### Point defects in crystals that contain indium compared by maximum gap near the Fermi level and distance to the site's neighbours

Computed with r2SCAN (VASP 6.6.1): maximum gap near the Fermi level and distance to the site's neighbours for 14 point defects in crystals that contain indium.

```
crystal      crystal structure                      defect  max. gap near the Fermi level (eV)  mean distance to neighbours (Å)
GaInN2                     R3m  Zn-doped, cell of 28 atoms                               0.631                           2.0132
GaIn2N3                   P3m1  Zn-doped, cell of 24 atoms                               0.344                           2.0366
InCuO2                    R-3m  Se-doped, cell of 28 atoms                               0.681                           2.1076
InGaZnO4                   R3m  Sc-doped, cell of 28 atoms                               2.043                           2.1500
Y2Sc5InN8                 C222                      10% Ti                               0.803                           2.2023
Sc3InN4                   Pmmm   O-doped, cell of 32 atoms                               0.956                           2.3516
In2AsP                     R3m  Ga-doped, cell of 28 atoms                               0.548                           2.4459
Al2In3As5                   Cm   P-doped, cell of 30 atoms                               1.007                           2.5147
ScInN2                    P2/m                    8.33% Se                               1.592                           2.5457
In5As2P3                    Cm                      25% Si                               0.494                           2.5831
In2HgTe4                   I-4                      10% Zr                               1.049                           2.7781
InCuSe2                  I-42d  Ca-doped, cell of 32 atoms                               0.220                           2.7840
Al2GaIn2Sb5               Imm2  Cd-doped, cell of 30 atoms                               0.598                           2.7871
AlIn3As4                 P-43m  Te-doped, cell of 32 atoms                               0.603                           2.8577
```

I see no consistent link between the distance to the site's neighbours and the maximum gap near the Fermi level in these data. The largest maximum gap near the Fermi level belongs to Sc-doped InGaZnO4 (2.043 eV) and the smallest to Ca-doped InCuSe2 (0.220 eV).